**Computed Poisson's ratio, formation energy and longitudinal speed of sound of crystals of four elements**

Calculations with SevenNet at the SevenNet-l3i5 level supply the Poisson's ratio, formation energy and longitudinal speed of sound of the 11 crystals of four elements assembled in the table. The column of mean atomic masses derives from the formulas and not from the calculations.

| crystal | structure | Poisson's ratio | mean atomic mass (u) | formation energy (eV/atom) | longitudinal speed of sound (km/s) |
|---|---|---|---|---|---|
| Na3CaLuSe4 | P-43m | 0.34 | 66.66 | -1.25 | 3.570 |
| In4TeSeO4 | Cmmm | 0.41 | 72.98 | -0.97 | 3.579 |
| In6SbAs3P2 | Pm | 0.29 | 91.45 | -0.21 | 3.895 |
| Fe2Co5NiPt8 | I-42m | 0.39 | 126.61 | -0.09 | 4.321 |
| MgBeGe2As4 | I-4 | 0.35 | 59.78 | -0.20 | 4.388 |
| Al3BSb2As2 | Pmm2 | 0.32 | 60.64 | -0.08 | 4.774 |
| Ca6SiSnO2 | P4/mmm | 0.26 | 41.93 | -1.55 | 5.818 |
| Ba2TiRuO6 | P4/mmm | 0.28 | 51.96 | -2.40 | 6.388 |
| NaLiTi4O6 | P-3m1 | 0.35 | 26.45 | -2.50 | 6.417 |
| ScAlCu2O4 | P-3m1 | 0.35 | 32.88 | -2.16 | 6.769 |
| TiSi2SnO8 | I-4m2 | 0.33 | 29.23 | -2.41 | 8.372 |

Across the table, the Poisson's ratio and the longitudinal speed of sound appear largely unrelated. At one end of the range of Poisson's ratios stands In4TeSeO4 with 0.41, at the other Ca6SiSnO2 with 0.26.

These calculations leave open whether each of the crystals can be made, and several of them have so far existed only on paper.